## Table of minimum optical phonon frequency, maximum zone-centre phonon frequency without LO shift and lattice parameter a for crystals of space group P3m1 that contain sulfur

Using CP2K 2026.2 and LDA, we calculated the minimum optical phonon frequency, maximum zone-centre phonon frequency without LO shift and lattice parameter a of 15 crystals of space group P3m1 that contain sulfur, and the table that follows lists them for each crystal.

| crystal | min. optical phonon at Γ (cm⁻¹) | max. phonon at Γ, no LO shift (cm⁻¹) | a (Å) |
|---|---|---|---|
| ZrTiS4 | -76.9 | 372 | 3.4695 |
| In4Te2SeS | 19.1 | 234 | 4.0977 |
| Sn4Se3S5 | 19.7 | 340 | 3.6955 |
| Hg3SeS2 | 20.1 | 281 | 4.1798 |
| Mo2TeSe2S | 28.2 | 426 | 3.2908 |
| ZnCdHgS3 | 29.3 | 336 | 3.9793 |
| Zn3HgSe2S2 | 29.9 | 343 | 3.9298 |
| Mo2TeSeS2 | 31.5 | 438 | 3.2531 |
| Cd3SeS2 | 32.8 | 298 | 4.1564 |
| CuHgTeS | 35.9 | 324 | 4.0086 |
| SnPbSeS | 40.9 | 212 | 3.9924 |
| Zn2TeS | 47.5 | 312 | 4.0042 |
| GeSnSeS | 52.6 | 269 | 3.7383 |
| MgZn2S3 | 58.6 | 387 | 3.8242 |
| TiSeS | 143.0 | 362 | 3.3789 |

Of all the crystals here, TiSeS has the highest minimum optical phonon frequency (143.0 cm⁻¹), while ZrTiS4 has the lowest (-76.9 cm⁻¹). The lattice parameter a and the minimum optical phonon frequency do not appear to be related in any clear way for these crystals. A negative number in this table of phonon frequencies does not describe a real vibration with a minus sign but an imaginary frequency, and its presence means the structure would not stay in this form.